## Films that contain indium: minimum direct gap, electron affinity and ionisation energy

Here we compare 10 films that contain indium. We calculate their minimum direct gap, electron affinity and ionisation energy with LDA, using GPAW 26.7.0.

| crystal | crystal structure | film | minimum direct gap (eV) | electron affinity (eV) | ionisation energy (eV) |
|---|---|---|---|---|---|
| InP(10-10) | wurtzite | 3.6 Å | 1.7 | 3.73 | 5.44 |
| Ga2InAs3(100) | Imm2 | 4.1 Å | 1.6 | 3.88 | 5.36 |
| ScInCu2O4(010) | C2/m | 4.8 Å | 0.8 | 3.91 | 4.65 |
| GaInSb2(100) | Pmn2_1 | 4.4 Å | 1.2 | 3.99 | 5.23 |
| In3SbP2(110) | – | 12 Å, Sb at the surface | 0.4 | 4.08 | 4.43 |
| AlIn2As2P(010) | Cm | 8.2 Å | 1.3 | 4.22 | 5.38 |
| InTlTe2(101) | I4/mcm | 5.4 Å | 0.9 | 4.25 | 5.10 |
| Al2InSb3(11-20) | P3m1 | 8.8 Å | 1.1 | 4.28 | 4.98 |
| Al2InSb2As(100) | I-4m2 | 8.6 Å | 0.7 | 4.32 | 4.90 |
| In5Sb3P2(110) | – | 11 Å, P at the surface | 0.3 | 4.61 | 4.93 |

The minimum direct gap and the ionisation energy mostly go up together in this table. ScInCu2O4(010) and In5Sb3P2(110) break the tendency. The minimum direct gap is larger for ScInCu2O4(010) (0.8 eV, against 0.3 eV), while the ionisation energy is lower for ScInCu2O4(010) (4.65 eV, against 4.93 eV). If we take the 5 crystals that contain antimony, their ionisation energy averages 4.89 eV. The rest average 5.19 eV. InP(10-10) has the highest ionisation energy in the table, 5.44 eV, and In3SbP2(110) has the lowest ionisation energy, 4.43 eV.